The values of shear modulus, mean nearest-neighbour distance, elastic constant C44 and elastic constant C33 shown here for 8 crystals that contain cadmium were obtained from calculations with MACE-MPA-0+D3(BJ), run in MACE.

```
crystal             shear modulus (GPa)  mean nearest-neighbour distance (Å)  C44 (GPa)  C33 (GPa)
Cd3H4O5 (P-3m1)                   13.06                                1.428       4.05         45
MgCdSeS (R3m)                     13.53                                2.499      12.01         81
CsCdAs3O6 (R3)                     6.37                                1.930      12.79         74
In3TlCdAs4Se (R3m)                16.11                                2.641      13.96         88
ZnCdSeS (R3m)                     18.39                                2.414      14.64        107
CdAg2SiTe4 (I-42m)                10.56                                2.633      14.83         51
MgZnCdS3 (P3m1)                   18.76                                2.400      14.90        110
MgZn2CdO4 (R3m)                   31.61                                2.002      23.66        206
```

Knowing the elastic constant C44 of a crystal in this set says little about its mean nearest-neighbour distance. Of all the entries, In3TlCdAs4Se reaches the largest mean nearest-neighbour distance and Cd3H4O5 the smallest, with 2.641 Å and 1.428 Å respectively.